Values of ionisation energy, minimum direct gap and electron affinity are given for 11 films that contain arsenic. They were obtained from PBE+D3(BJ) calculations run in VASP. Before the calculations reported here, each structure was relaxed using PBEsol.

```
crystal           crystal structure    film  ionisation energy (eV)  minimum direct gap (eV)  electron affinity (eV)
Ga3SbAs2(100)                 I-4m2   8.2 Å                    4.64                      0.7                     4.0
Ga2SbAs(11-20)                  R3m   8.3 Å                    4.69                      0.9                     3.9
Ga2In3SbAs4(100)               Imm2   8.5 Å                    4.70                      0.8                     3.9
GaInSbAs(11-20)                 R3m   6.5 Å                    4.72                      0.5                     4.5
GaAs(110)               zinc blende  16.0 Å                    4.87                      0.9                     4.0
InAs(10-10)                wurtzite   7.4 Å                    4.88                      0.8                     4.0
BeGeAs2(11-20)                  R3m   7.6 Å                    4.94                      0.7                     4.7
AlIn2As3(100)                  Imm2   6.3 Å                    5.03                      0.9                     4.6
AlGa2As3(11-20)                P3m1   8.0 Å                    5.08                      1.4                     4.1
Al2GaSb2As(100)                Imm2   4.2 Å                    5.16                      1.6                     3.7
Al3AsP2(11-20)                 P3m1   3.9 Å                    5.88                      2.3                     3.8
```

Of the crystals listed, Al3AsP2(11-20) has the highest ionisation energy (5.88 eV) and Ga3SbAs2(100) the lowest (4.64 eV). The table shows a broad positive relation between minimum direct gap and ionisation energy: a larger minimum direct gap usually accompanies a higher ionisation energy. Counter to this, Ga2SbAs(11-20) combines a larger minimum direct gap than BeGeAs2(11-20) (0.9 eV against 0.7 eV) with a lower ionisation energy (4.69 eV against 4.94 eV). The 4 crystals that contain aluminium have a mean ionisation energy of 5.29 eV, the remaining ones 4.78 eV.